We calculated the bulk modulus, volume per atom and density of 10 crystals of four elements with PET-OMAD-S, using UPET, and collected the results in the table below. The mean atomic mass is set by the formula alone, not by the calculations.

| crystal | structure | bulk modulus (GPa) | volume per atom (Å³) | mean atomic mass (u) | density (g/cm³) |
|---|---|---|---|---|---|
| Co2PdPtO4 | C2/m | 240.2 | 10.06 | 60 | 9.97 |
| ZrHf3Ti2N6 | Pm | 245.0 | 10.79 | 67 | 10.34 |
| Zr2Hf2CN3 | Cmmm | 240.7 | 11.79 | 74 | 10.45 |
| YSc2InN4 | Cccm | 180.6 | 12.30 | 44 | 5.90 |
| Ta2W2Si5Ge3 | Pm | 185.0 | 14.43 | 91 | 10.43 |
| Al4SbAsN2 | P-42m | 101.0 | 16.53 | 42 | 4.18 |
| Si5Ge4Sn3C4 | P3m1 | 96.6 | 17.45 | 52 | 4.97 |
| NaY2CuS4 | Cmcm | 57.8 | 20.92 | 49 | 3.90 |
| Zn7HgTe2Se6 | Amm2 | 56.5 | 24.45 | 87 | 5.89 |
| AlGaSbAs | I2_12_12_1 | 56.4 | 25.65 | 73 | 4.75 |

The highest bulk modulus belongs to ZrHf3Ti2N6 (245.0 GPa), the lowest bulk modulus to AlGaSbAs (56.4 GPa). The bulk modulus mostly goes down as the volume per atom goes up. ZrHf3Ti2N6 and Co2PdPtO4 go against this. ZrHf3Ti2N6 has the larger volume per atom (10.79 Å³ against 10.06 Å³), yet its bulk modulus is higher (245.0 GPa against 240.2 GPa). Crystals that contain nitrogen (4 of them) average 191.8 GPa in bulk modulus, against 115.4 GPa for the remainder.